Using VASP 6.6.1 with PBEsol, we obtained the densities of 8 crystals of space group P4/m, listed below. The mean atomic mass is not a calculated result but follows directly from the formula.

| crystal | density (g/cm³) | mean atomic mass (u) |
|---|---|---|
| CaTiB4C4 | 3.28 | 17.92 |
| CaZrB4C4 | 3.92 | 22.26 |
| CaHfB4C4 | 5.54 | 30.99 |
| Li2BiAsO6 | 5.90 | 39.38 |
| Sr2TiSnO6 | 5.79 | 43.78 |
| NbAl4Ru5 | 8.59 | 70.62 |
| Ni8WMo | 11.06 | 74.93 |
| Ga3W2 | 12.74 | 115.37 |

Among these crystals, Ga3W2 has the highest density (12.74 g/cm³) and CaTiB4C4 the lowest (3.28 g/cm³). Crystals with a higher mean atomic mass tend to have a higher density as well. The trend does not hold for Sr2TiSnO6 and Li2BiAsO6. Although Sr2TiSnO6 has the higher mean atomic mass (43.78 u versus 39.38 u), its density of 5.79 g/cm³ is lower than the 5.90 g/cm³ of Li2BiAsO6. The 3 crystals that contain calcium have a mean density of 4.25 g/cm³, compared with 8.82 g/cm³ for the rest.